This table lists the Fermi velocity, density and formation energy of 10 crystals of three elements, calculated with PBEsol in Quantum ESPRESSO 7.5.

```
crystal	mean Fermi velocity (×10⁵ m/s)	density (g/cm³)	formation energy (eV/atom)
GaCuO2 (P-6m2)	2.7	6.08	-0.9343
ZnCuO2 (P3m1)	2.2	5.82	-0.9151
NbVC2 (R-3m)	4.9	7.05	-0.5428
NbAgP2 (R-3m)	3.5	6.64	-0.2044
Ti2SiC (P-6m2)	4.1	4.38	-0.5688
ZrCoN2 (R-3m)	2.8	7.59	-0.8393
ZnRu2Ge (P4/mmm)	3.7	10.62	-0.1215
MnNiPt (P3m1)	3.1	13.05	0.0013
IrWGe2 (Heusler)	5.0	15.01	0.1056
Zr2GaRh (Pmmm)	3.6	8.40	-0.6283
```

Crystals with a higher formation energy tend to have a higher density as well, although the relation is not strict. The tendency does not hold for NbAgP2 and Zr2GaRh. Although the formation energy of NbAgP2 is higher (-0.2044 eV/atom compared with -0.6283 eV/atom), its density, 6.64 g/cm³, is lower than that of Zr2GaRh, 8.40 g/cm³. Values of the formation energy lie between -0.9343 eV/atom, for GaCuO2, and 0.1056 eV/atom, for IrWGe2.